Calculated Fermi velocity and density of states near the Fermi level for crystals of three elements

Calculations with HSE06 in the unnamed plane-wave code supplied the Fermi velocity and density of states near the Fermi level for the 10 crystals of three elements listed here. The crystal structures used here had previously been relaxed with PBEsol. No calculation was needed for the mean atomic mass, which is fixed by the composition of each crystal.

| crystal | structure | mean atomic mass (u) | mean Fermi velocity (×10⁵ m/s) | DOS within 0.2 eV of the Fermi level (states/eV per atom) |
|---|---|---|---|---|
| Al2PtMo | P4/mmm | 86.25 | 3.7 | 0.488 |
| AuPd2Sn | P3m1 | 132.13 | 6.5 | 0.347 |
| NiCu2Ag | P4mm | 73.41 | 7.7 | 0.322 |
| Ag2AuSn | P3m1 | 132.85 | 10.6 | 0.295 |
| Cu2AuSn | P3m1 | 110.69 | 10.5 | 0.284 |
| Cu2AgPt | P4mm | 107.51 | 10.7 | 0.251 |
| LiCo2Si | Heusler | 38.22 | 8.3 | 0.246 |
| AlCu2Ag | P4mm | 65.49 | 12.3 | 0.218 |
| MgCo2Si | Heusler | 42.56 | 3.8 | 0.211 |
| ScInTe2 | R-3m | 103.74 | 3.1 | 0.153 |

In this table, the mean atomic mass and the Fermi velocity show no clear relation to each other.